The table below lists the outward shift of the neighbours, maximum shift of a host atom and defect formation energy of 12 point defects in crystals that contain silicon, all calculated with PET-OMAD-S in UPET 0.3.1.

```
crystal,crystal structure,defect,mean outward shift of neighbours (Å),max. shift of a host atom (Å),defect formation energy (eV)
TiMoSi2,Pmn2_1,"Si-on-Ti antisite, cell of 32 atoms",-0.01,0.17,3.66
SiC,P6_3mc,"C-on-Si antisite (site 1 of 3), cell of 48 atoms",-0.19,0.23,3.16
SrPtSi,P2_13,"Sr vacancy, cell of 23 atoms",-0.01,0.15,3.00
SiGe7,Pmm2,"Ge vacancy (site 4 of 5), +3% biaxial strain in the (100) plane, cell of 31 atoms",-0.37,0.50,2.92
Ta2Si,I4/mcm,"Ta vacancy, cell of 23 atoms",-0.02,0.19,2.10
Si2GeSn,P-4m2,"Si vacancy, +2% biaxial strain in the (001) plane, cell of 31 atoms",-0.33,0.52,1.78
Pd5PtSi3,Amm2,"Pd vacancy (site 3 of 3), cell of 26 atoms",0.00,0.14,1.43
Na2Al2SiGe,P4mm,"Na vacancy (next to 4 Al, 1 Ge, 4 Na and 4 Si), cell of 23 atoms",-0.05,0.12,0.95
PdPtSi,half-Heusler,"Pd-on-Pt antisite, cell of 24 atoms",0.02,0.02,0.13
PtIrSi2,P2_1/m,"Pt-on-Ir antisite, cell of 32 atoms",0.02,0.06,0.00
Si3C,P3m1,"Si-on-C antisite (site 1 of 3), cell of 36 atoms",0.31,0.40,-0.55
Si4GeC3,P-43m,"C vacancy, cell of 31 atoms",0.07,0.44,-0.71
```

The outward shift of the neighbours and the defect formation energy tend to move in opposite directions here. Where the outward shift of the neighbours is larger, the defect formation energy is usually lower. It doesn't hold for the Si-on-Ti antisite in TiMoSi2 and the Si vacancy in Si2GeSn. With −0.01 Å against −0.33 Å, the Si-on-Ti antisite in TiMoSi2 has the larger outward shift of the neighbours of the two, yet its defect formation energy (3.66 eV) is higher than that of the Si vacancy in Si2GeSn (1.78 eV). The Sr vacancy in SrPtSi also goes against the trend when compared with the Na vacancy in Na2Al2SiGe. Its outward shift of the neighbours is larger at −0.01 Å against −0.05 Å, while its defect formation energy is higher at 3.00 eV against 0.95 eV. At the top end for defect formation energy is the Si-on-Ti antisite in TiMoSi2 with 3.66 eV. At the bottom is the C vacancy in Si4GeC3 with −0.71 eV.

These are neutral defects, with energies given for atom exchange with the pure elements.